## Properties of crystals that contain tungsten: bulk modulus, minimum optical phonon frequency and Poisson's ratio

For each of 8 crystals that contain tungsten, the table records the bulk modulus, minimum optical phonon frequency and Poisson's ratio as calculated with PBE in VASP 6.6.1.

<table>
<tr><th>crystal</th><th>structure</th><th>bulk modulus (GPa)</th><th>min. optical phonon at Γ (cm⁻¹)</th><th>Poisson's ratio</th></tr>
<tr><td>HfWC</td><td>P3m1</td><td>237</td><td>115.4</td><td>0.29</td></tr>
<tr><td>IrWO4</td><td>Cmmm</td><td>263</td><td>109.8</td><td>0.34</td></tr>
<tr><td>PtIrW2</td><td>Pmm2</td><td>319</td><td>99.8</td><td>0.26</td></tr>
<tr><td>WSn2</td><td>P6_222</td><td>130</td><td>73.6</td><td>0.28</td></tr>
<tr><td>TiTaW2</td><td>Cmm2</td><td>212</td><td>72.7</td><td>0.35</td></tr>
<tr><td>Cu5W</td><td>P6_322</td><td>167</td><td>51.1</td><td>0.37</td></tr>
<tr><td>WPb2</td><td>P6_222</td><td>92</td><td>36.6</td><td>0.35</td></tr>
<tr><td>WS3</td><td>P6/mmm</td><td>73</td><td>-119.2</td><td>0.27</td></tr>
</table>

On the whole, the minimum optical phonon frequency is higher where the bulk modulus is higher. One exception is PtIrW2: its bulk modulus of 319 GPa is higher than the 237 GPa of HfWC, but its minimum optical phonon frequency, 99.8 cm⁻¹, is lower than that of HfWC, 115.4 cm⁻¹. In this table the highest minimum optical phonon frequency belongs to HfWC (115.4 cm⁻¹) and the lowest to WS3 (-119.2 cm⁻¹).

In the table of phonon frequencies, a negative value denotes an imaginary frequency, which indicates that the structure is not stable in this form.